Calculated volume per atom and density of crystals of three elements

We ran PBE calculations in SIESTA on 13 crystals of three elements and collected their volume per atom and density in the table below. No calculation is needed for the mean atomic mass: it follows from the chemical formula.

| crystal | structure | volume per atom (Å³) | mean atomic mass (u) | density (g/cm³) |
|---|---|---|---|---|
| SrRuO3 | cubic perovskite | 12.476 | 47 | 6.300 |
| V3Al3N8 | P-6 | 12.753 | 25 | 3.216 |
| ZrZnH6 | R-3m | 6.992 | 20 | 4.829 |
| NiIr2Si6 | Immm | 14.998 | 68 | 7.524 |
| Zr4HfSe10 | I4/m | 24.377 | 89 | 6.054 |
| RuSiS4 | Cmmm | 17.654 | 43 | 4.035 |
| Ca2RuO4 | I4/mmm | 12.836 | 35 | 4.532 |
| Sn6SeS5 | C2/m | 25.899 | 79 | 5.084 |
| ZnCd3Se4 | P2_1 | 27.786 | 90 | 5.367 |
| Cu2SnBi | Pmmn | 21.732 | 114 | 8.688 |
| Y3ScO6 | Cmc2_1 | 13.763 | 41 | 4.918 |
| Fe2NiPt | Pmmm | 12.820 | 91 | 11.834 |
| AlGaO3 | Cm | 10.357 | 29 | 4.640 |

The largest volume per atom belongs to ZnCd3Se4, with 27.786 Å³, and the smallest volume per atom to ZrZnH6, with 6.992 Å³. Where the volume per atom is larger, the mean atomic mass is usually higher too. An exception to watch for is RuSiS4. Its volume per atom of 17.654 Å³ is above the 12.820 Å³ of Fe2NiPt, and still its mean atomic mass (43 u) is lower than that of Fe2NiPt (91 u). For the 3 entries that contain selenium, the mean volume per atom comes to 26.021 Å³. For all other entries it is 13.638 Å³.

The volumes here come from PBE, which usually gives them slightly larger than measured. The densities are therefore slightly too low.